Survey of band gaps across crystals that contain yttrium

Calculations with LDA in CP2K 2026.2 provided the band gaps of 11 crystals that contain yttrium, which are presented in the following table. The crystal structures used in these calculations had previously been relaxed with PBEsol. The mean atomic mass is determined by the formula of each crystal and is therefore independent of the calculations.

| crystal | mean atomic mass (u) | band gap (eV) |
|---|---|---|
| Y3Si6N11 (P4bm) | 29 | 2.95 |
| YAl4N5 (C2/m) | 27 | 1.71 |
| YScIn2N4 (P4/mmm) | 52 | 0.00 |
| YInN2 (Cmmm) | 58 | 0.74 |
| Y2BiAs (P4/mmm) | 115 | 0.00 |
| YScAl2O6 (P-3m1) | 28 | 3.89 |
| YInN2 (P2_1/m) | 58 | 0.70 |
| Y3CdN (Pm-3m) | 79 | 0.00 |
| Y2Sc2GaN5 (R3m) | 41 | 0.28 |
| Y6NiI10 (P-1) | 109 | 0.30 |
| YHg (CsCl type) | 145 | 0.00 |

For most pairs of crystals in the table, the one with the higher mean atomic mass has the smaller band gap. Y6NiI10 and YScIn2N4 go against this tendency. Y6NiI10 has the higher mean atomic mass of the two (109 u against 52 u). Yet its band gap is larger: 0.30 eV against 0.00 eV. Band gaps calculated with LDA are usually smaller than measured ones.